We start with 13 point defects in crystals that contain aluminium. Their defect formation energy, gap between filled and empty levels and outward shift of the neighbours were calculated with PBEsol in VASP, and the table shows the results.

| crystal | crystal structure | defect | defect formation energy (eV) | gap between filled and empty levels (eV) | mean outward shift of neighbours (Å) |
|---|---|---|---|---|---|
| AlGa2N3 | Imm2 | Ga vacancy, cell of 29 atoms | 7.582 | 0.39 | 0.18 |
| AlGaCu2O4 | P-3m1 | Ga-on-Cu antisite, cell of 32 atoms | 0.283 | 0.69 | 0.11 |
| Al2Ga2Sb3P | Amm2 | Ga-on-Al antisite (next to 2 P and 2 Sb), cell of 32 atoms | 0.196 | 0.02 | 0.00 |
| Al3NO3 | R-3m | N vacancy, cell of 55 atoms | 6.099 | 0.21 | 0.00 |
| Al2Se3 | Cc | Se vacancy (site 2 of 3), cell of 29 atoms | 1.907 | 1.47 | -0.02 |
| Al2Ga2SiO8 | C2/m | O vacancy (next to 2 Al and 1 Si), cell of 25 atoms | 6.655 | 1.62 | -0.04 |
| AlGaInSb2As | Pm | As-on-Sb antisite (site 2 of 4), cell of 24 atoms | -0.395 | 0.00 | -0.12 |
| AlGaIn2P4 | R3m | Al-on-In antisite (site 2 of 2), cell of 32 atoms | -0.823 | 0.91 | -0.13 |
| Al2AsP | R3m | P vacancy, +1.2% biaxial strain in the (0001) plane, cell of 27 atoms | 4.224 | 0.00 | -0.16 |
| AlGa5Sb6 | C222 | Ga vacancy (site 2 of 3), cell of 23 atoms | 2.049 | 0.00 | -0.31 |
| Al3In2SbAs4 | R3m | In vacancy (next to 3 As and 1 Sb), cell of 29 atoms | 2.951 | 0.00 | -0.40 |
| Al2GaIn2P5 | Cm | In vacancy (site 2 of 2), cell of 29 atoms | 4.253 | 0.00 | -0.42 |
| AlInP2 | R3m | Al vacancy, cell of 27 atoms | 3.682 | 0.00 | -0.66 |

It helps to split the table in two. Of the crystals, 4 contain antimony, and their mean gap between filled and empty levels is 0.01 eV, whereas the other crystals have a mean of 0.59 eV. A larger outward shift of the neighbours and a larger gap between filled and empty levels tend to go together in these crystals, even if not every crystal fits the pattern. One exception is worth pointing out: the Ga vacancy in AlGa2N3 has a larger outward shift of the neighbours than the O vacancy in Al2Ga2SiO8 (0.18 Å against -0.04 Å), but its gap between filled and empty levels is smaller, 0.39 eV compared with 1.62 eV. We see a further exception when the Ga-on-Al antisite in Al2Ga2Sb3P is compared with the Al-on-In antisite in AlGaIn2P4. Here the Ga-on-Al antisite in Al2Ga2Sb3P has the larger outward shift of the neighbours, 0.00 Å against -0.13 Å for the Al-on-In antisite in AlGaIn2P4. Its gap between filled and empty levels, however, is smaller: 0.02 eV for the Ga-on-Al antisite in Al2Ga2Sb3P and 0.91 eV for the Al-on-In antisite in AlGaIn2P4. All defects considered here are neutral, and their energies refer to atoms exchanged with the pure elements.